Each row holds one of 6 crystals with the Heusler structure, with its Fermi velocity and lattice parameter a as calculated by PBE+rVV10L in VASP.

```
crystal  mean Fermi velocity (×10⁵ m/s)  a (Å)
LiPd2As                             5.3   6.12
SrCdHg2                             8.5   7.51
LiPd2Ge                             7.1   6.05
SrTlHg2                             8.4   7.66
SrCaHg2                             6.7   7.76
NaSrHg2                             5.5   7.72
```

- Knowing the lattice parameter a of a crystal here tells little about its Fermi velocity.
- Nearly equal lattice parameters a (7.66 Å for SrTlHg2, 7.72 Å for NaSrHg2) go with clearly different Fermi velocities (8.4 ×10⁵ m/s and 5.5 ×10⁵ m/s).
- LiPd2Ge shows the smallest lattice parameter a (6.05 Å), while SrCaHg2 shows the largest (7.76 Å).